We use VASP to calculate, with LAK, the electron affinity and minimum direct gap of 7 films that contain potassium. The table collects the results. All structures here are relaxed beforehand with PBE.

| crystal | crystal structure | film | electron affinity (eV) | minimum direct gap (eV) |
|---|---|---|---|---|
| K4ZnP2(11-20) | R-3m | 8.5 Å | 2.4 | 0.515 |
| KSeClO3(001) | – | 7 Å, Se at the surface | 4.4 | 1.617 |
| K2TaAgS4(010) | Fddd | 10.1 Å | 3.2 | 2.077 |
| KI(001) | rock salt | 18.0 Å | 1.6 | 4.393 |
| KBr(001) | rock salt | 13.4 Å | 1.4 | 4.622 |
| KNaCl2(110) | – | 8 Å, K at the surface | 0.9 | 5.132 |
| KClO4(001) | – | 7 Å, O at the surface | 1.7 | 6.184 |

Where the minimum direct gap is larger, the electron affinity tends to be smaller. The tendency fails for KClO4(001) against KBr(001): the minimum direct gap of KClO4(001) is larger (6.184 eV versus 4.622 eV), and still its electron affinity is larger (1.7 eV versus 1.4 eV). KSeClO3(001) has the largest electron affinity in the table, 4.4 eV, and KNaCl2(110) has the smallest electron affinity, 0.9 eV.